Computed density and formation energy for a set of crystals that contain tungsten

The following table gives calculated values for the density and formation energy of 11 crystals that contain tungsten. The calculations were carried out in VASP 6.6.1 with revTPSS. The column of mean atomic masses requires no calculation of this kind, since it is determined by the formula alone.

| crystal | mean atomic mass (u) | density (g/cm³) | formation energy (eV/atom) |
|---|---|---|---|
| WSe3 (P-1) | 105.19 | 7.649 | -0.02 |
| TaW4Mo3 (Cmmm) | 150.52 | 15.858 | -0.03 |
| W2C (Pbcn) | 126.56 | 17.114 | -0.09 |
| NbWC2 (Pmm2) | 75.19 | 11.407 | -0.20 |
| WS3 (P4/ncc) | 70.00 | 4.466 | -0.21 |
| TaWN2 (P4/mmm) | 98.20 | 15.621 | -0.32 |
| HfWSiC (R3m) | 100.61 | 11.933 | -0.40 |
| HfWSi (Ima2) | 130.14 | 13.496 | -0.52 |
| W2SiGeO8 (Imm2) | 49.70 | 8.213 | -1.83 |
| WO3 (P2_1/c) | 57.96 | 6.894 | -1.97 |
| Sc3Ga3WO12 (R3) | 37.89 | 5.727 | -2.54 |

When we compare density and mean atomic mass, we find that the two tend to rise together: a higher density mostly goes with a higher mean atomic mass. The tendency does not hold for every pair. Compare NbWC2 and WSe3: NbWC2 has the higher density (11.407 g/cm³ against 7.649 g/cm³), while its mean atomic mass is lower (75.19 u against 105.19 u). At first sight one might expect WSe3, with its heavier atoms, to be the denser crystal. It is not, because each atom occupies more space: 22.84 Å³ for WSe3 against 10.95 Å³ for NbWC2. Since density is mean atomic mass over volume per atom, this difference in volume decides the comparison. Among these crystals, the density is highest for W2C and lowest for WS3, with values of 17.114 g/cm³ and 4.466 g/cm³ respectively. Of the crystals in the table, 3 contain oxygen. Their mean density is 6.945 g/cm³, whereas the remaining crystals have a mean of 12.193 g/cm³. Compare TaW4Mo3 with TaWN2. With a density of 15.858 g/cm³ and 15.621 g/cm³ respectively, they are very close in this respect, whereas the mean atomic mass is 150.52 u for TaW4Mo3 and 98.20 u for TaWN2.